**Table: densities of crystals that contain phosphorus**

For 11 crystals that contain phosphorus, the densities were calculated with PBE using VASP 6.6.1. The results are tabulated below. The mean atomic mass was added from the formula and did not come from the calculations.

\begin{tabular}{lrr}
\hline
crystal & density (g/cm³) & mean atomic mass (u) \\
\hline
Sn3P4 (Cmmm) & 4.47 & 68.58 \\
InP (P4/mmm) & 5.57 & 72.90 \\
Hg3P2 (Pmmm) & 7.05 & 132.74 \\
Zr3P2 (P4/mbm) & 6.22 & 67.12 \\
LaPSe4 (P6/mmm) & 5.49 & 80.96 \\
Li2P (P-6m2) & 1.37 & 14.95 \\
Li3SiP2 (R-3m) & 1.31 & 18.48 \\
BP (P4\_132) & 1.84 & 20.89 \\
SbP (zinc blende) & 4.00 & 76.37 \\
GaP (R3m) & 4.01 & 50.35 \\
Ga3As2P (P6\_3mc) & 4.74 & 65.00 \\
\hline
\end{tabular}

The density ranged from 1.31 g/cm³ for Li3SiP2 up to 7.05 g/cm³ for Hg3P2. A higher density tended to go with a higher mean atomic mass in this table. Against this tendency, the mean atomic mass of Zr3P2 (67.12 u) was lower than that of SbP (76.37 u), even though Zr3P2 had the higher density (6.22 g/cm³ against 4.00 g/cm³). Density is mean atomic mass divided by volume per atom. The atoms of SbP were heavier than those of Zr3P2, but they also occupied more space, 31.73 Å³ against 17.93 Å³. The larger volume made SbP the less dense crystal.